Below are density and lattice parameter a of 12 crystals of the NiAs type. None of the values is measured. They were computed in VASP with optB88-vdW. The mean atomic mass column needs no calculation. The formula alone fixes it.

| crystal | mean atomic mass (u) | density (g/cm³) | a (Å) |
|---|---|---|---|
| SiGe | 50 | 4.48 | 3.799 |
| NiS | 45 | 5.58 | 3.454 |
| GeTe | 100 | 5.90 | 4.205 |
| InAs | 95 | 6.49 | 4.025 |
| MnAs | 65 | 6.83 | 3.641 |
| NiSe | 69 | 7.31 | 3.705 |
| NiTe | 93 | 8.23 | 4.036 |
| NiSb | 90 | 8.44 | 3.974 |
| PdSb | 114 | 8.92 | 4.146 |
| NiBi | 134 | 11.17 | 4.176 |
| PtSb | 158 | 12.15 | 4.238 |
| PtSn | 157 | 12.47 | 4.178 |

PtSb has the largest lattice parameter a in the table: 4.238 Å. NiS has the smallest: 3.454 Å. The trend is positive. A larger lattice parameter a usually comes with a higher mean atomic mass. GeTe goes against this trend. Its lattice parameter a is larger than that of NiBi, 4.205 Å against 4.176 Å. Yet its mean atomic mass is lower, 100 u against 134 u.